Below are longitudinal speed of sound and volume per atom for 6 crystals that contain vanadium. All values come from r2SCAN calculations run in VASP 6.6.1.

```
crystal	structure	longitudinal speed of sound (km/s)	volume per atom (Å³)
Zr3VC4	Pm-3m	8.60	12.147
VAl	Cmmm	7.50	14.025
V2CrFe	Heusler	7.45	11.762
VFeSb	half-Heusler	5.80	15.880
ZrV3C4	Pm-3m	9.44	10.034
VS	I4_1md	8.00	13.157
```

VFeSb and ZrV3C4 mark the two ends of the range in volume per atom, with 15.880 Å³ and 10.034 Å³. In general, the volume per atom decreases as the longitudinal speed of sound increases, though not in every case. Compare VS and V2CrFe. With 8.00 km/s, the longitudinal speed of sound of VS is higher than the 7.45 km/s of V2CrFe, yet its volume per atom, 13.157 Å³, is larger than 11.762 Å³.